Using GPAW 26.7.0 with HSE06@PBE, we calculated the ionisation energy and minimum direct gap of 10 sheets that contain oxygen. The table summarises these values. The crystal structures were not relaxed with the same method. That step had already been done with r2SCAN.

```
crystal                      form  ionisation energy (eV)  minimum direct gap (eV)
Tl2O      turned 180°, Tl over Tl                     5.1                      1.1
WO2                  single layer                     6.6                      2.7
MgSnO2               single layer                     5.7                      3.3
PbO                  single layer                     5.7                      3.5
GeO                  single layer                     6.5                      3.9
BiBrO                single layer                     7.9                      4.0
BiClO                single layer                     8.2                      4.7
SnO2                 single layer                     9.7                      4.9
CdMoSeO6             single layer                     9.7                      5.1
BiOF                 single layer                     7.9                      5.3
```

For the minimum direct gap, the two extremes are BiOF, at 5.3 eV, and Tl2O, at 1.1 eV. Crystals with a larger minimum direct gap mostly have a higher ionisation energy as well, although this is a tendency rather than a strict rule. Not every pair follows this. Although PbO has a larger minimum direct gap than WO2 (3.5 eV against 2.7 eV), its ionisation energy is lower (5.7 eV against 6.6 eV). BiOF and SnO2 form a further exception. The minimum direct gap of BiOF is larger (5.3 eV against 4.9 eV for SnO2), while the ionisation energy of BiOF is lower, with 7.9 eV against 9.7 eV.